**Computed ionisation energy, electron affinity and minimum direct gap for films with (100) faces that contain germanium**

This brief covers 6 films with (100) faces that contain germanium. Their ionisation energy, electron affinity and minimum direct gap, as listed in the table, were calculated with LAK in VASP. The geometries were not optimised in these runs but taken from relaxations performed with r2SCAN.

```json
[
  {"crystal": "Ge(100)", "crystal structure": "P4_32_12", "film": "8.9 Å, H-capped", "ionisation energy (eV)": 5.151, "electron affinity (eV)": 3.51, "minimum direct gap (eV)": 1.7},
  {"crystal": "Si2Ge3Sn(100)", "crystal structure": "Pmn2_1", "film": "8.1 Å, H-capped", "ionisation energy (eV)": 4.763, "electron affinity (eV)": 3.08, "minimum direct gap (eV)": 1.7},
  {"crystal": "Si5Ge(100)", "crystal structure": "Imm2", "film": "7.8 Å, H-capped", "ionisation energy (eV)": 4.945, "electron affinity (eV)": 3.16, "minimum direct gap (eV)": 1.8},
  {"crystal": "Li2GePbS4(100)", "crystal structure": "I-42m", "film": "16.2 Å", "ionisation energy (eV)": 6.615, "electron affinity (eV)": 4.27, "minimum direct gap (eV)": 2.4},
  {"crystal": "GeO2(100)", "crystal structure": "rutile", "film": "11.1 Å", "ionisation energy (eV)": 8.895, "electron affinity (eV)": 5.82, "minimum direct gap (eV)": 3.1},
  {"crystal": "Li2GeO3(100)", "crystal structure": "Cmc2_1", "film": "4.8 Å", "ionisation energy (eV)": 6.402, "electron affinity (eV)": 1.93, "minimum direct gap (eV)": 4.5}
]
```

A higher ionisation energy is, for the most part, accompanied by a larger electron affinity. The tendency does not hold for Li2GeO3(100) and Si5Ge(100). Although Li2GeO3(100) has a higher ionisation energy (6.402 eV, against 4.945 eV for Si5Ge(100)), its electron affinity of 1.93 eV is smaller than the 3.16 eV of Si5Ge(100). The electron affinity ranges from 1.93 eV for Li2GeO3(100) to 5.82 eV for GeO2(100).